**Table of maximum atomic spin moments for crystals that contain cobalt**

We calculate the maximum atomic spin moments of 10 crystals that contain cobalt. We use PW91 and run the calculations in VASP 6.6.1. The table below shows the results. Before these calculations we relax all structures with PBEsol. The mean atomic mass is not a calculated result. It follows from the formula alone.

```
crystal     structure  mean atomic mass (u)  max. spin moment of an atom (μB)
Cd2Co            Fddd                    95                              1.13
Al2Co9Ge       P4/mmm                    55                              1.28
Co3Cu3Sn2         R3m                    76                              1.34
CoCu2Ag            P2                    73                              1.50
VCoNi3Pd3       P-4m2                    76                              1.88
CoRh2O4        spinel                    47                              2.29
MnCoP            Pnma                    48                              2.50
MnCo6Pt         Fm-3m                    75                              2.64
Fe7Co4Ni3      P4/mmm                    57                              2.66
MnGa3Co3Pb         R3                    81                              3.05
```

The maximum atomic spin moment of MnGa3Co3Pb is 3.05 μB. This is the largest value here. The smallest value belongs to Cd2Co, at 1.13 μB. In this table the mean atomic mass and the maximum atomic spin moment show no clear relation. The mean atomic mass of Co3Cu3Sn2 is 76 u. The mean atomic mass of MnCo6Pt is 75 u, nearly the same. Yet the maximum atomic spin moment is 1.34 μB for Co3Cu3Sn2 and 2.64 μB for MnCo6Pt. The mean maximum atomic spin moment is 2.73 μB for the 3 crystals that contain manganese and 1.73 μB for all others.